For 13 crystals of space group P4/mmm that contain selenium we calculated the mean nearest-neighbour distance and density with PET-OMat-S, using UPET. The results are collected in the table below. It should be borne in mind that the mean atomic mass is determined by the formula and not by the calculations.

```
crystal      mean atomic mass (u)  mean nearest-neighbour distance (Å)  density (g/cm³)
TeSeO2                       59.6                               2.1809            4.534
LiPSe2                       49.0                               2.5967            4.472
Ba2NbAlSe6                   86.8                               2.7424            5.350
ZrVSe4                       76.3                               2.7575            5.736
AgSbSe2                      96.9                               2.8670            6.679
Mg2Ge2Te3Se                  82.0                               2.8726            5.296
BaSn2PbSe6                  105.6                               2.8733            5.796
KLaSn2Se6                    88.9                               2.8859            4.918
MgPbSeS                      85.6                               2.8860            5.780
GeSnSe2                      87.3                               2.9359            5.706
TeSe                        103.3                               2.9792            6.175
Sn4Te2SeS                   105.1                               3.0993            5.850
Pb4Te2SeS                   149.4                               3.1785            7.703
```

Broadly speaking, the mean atomic mass follows the density: where one is higher, the other is usually higher. ZrVSe4 and KLaSn2Se6 depart from this pattern: with 5.736 g/cm³ against 4.918 g/cm³, ZrVSe4 has the higher density, yet its mean atomic mass of 76.3 u is lower than the 88.9 u found for KLaSn2Se6. Of KLaSn2Se6 and ZrVSe4, the former has the heavier atoms yet is less dense. The difference lies in the volume per atom, which is 30.0 Å³ for KLaSn2Se6 and 22.1 Å³ for ZrVSe4. Separating the table into the 3 crystals that contain sulfur and the others gives mean densities of 6.444 g/cm³ and 5.466 g/cm³ respectively.